**Tabulated mean nearest-neighbour distance and surface energy of films with (001) faces**

The table below lists the mean nearest-neighbour distance and surface energy of 10 films with (001) faces, as calculated with MACE-MPA-0 in MACE 0.3.16.

| crystal | crystal structure | film | mean nearest-neighbour distance (Å) | surface energy (J/m²) |
|---|---|---|---|---|
| BeO(001) | P4_2/mnm | 8.1 Å | 1.58 | 1.956 |
| ZnSnO3(001) | C2/m | 23.0 Å | 2.00 | 0.843 |
| NaBiSe2(001) | Fd-3m | 9.1 Å | 2.91 | 0.236 |
| CsI3(001) | Pnma | 5.2 Å | 3.16 | 0.058 |
| PbSe(001) | rock salt | 15.5 Å | 2.98 | 0.183 |
| ZrTa2C3(001) | I4/mmm | 20.3 Å | 2.20 | 2.096 |
| Au(001) | fcc | 12.5 Å | 2.93 | 0.879 |
| Sr2AgO4(001) | I4/mmm | 6.2 Å | 2.25 | 0.616 |
| SiGeO4(001) | P-42_1m | 11.2 Å | 1.82 | 2.419 |
| NiSbS(001) | P2_13 | 5.9 Å | 2.37 | 0.494 |

The mean nearest-neighbour distance tends to decrease as the surface energy increases. Crystals whose surface energy is higher mostly show a smaller mean nearest-neighbour distance. One exception is Au(001), compared with Sr2AgO4(001). Although the surface energy of Au(001) is higher (0.879 J/m² against 0.616 J/m²), its mean nearest-neighbour distance (2.93 Å) is larger than that of Sr2AgO4(001) (2.25 Å).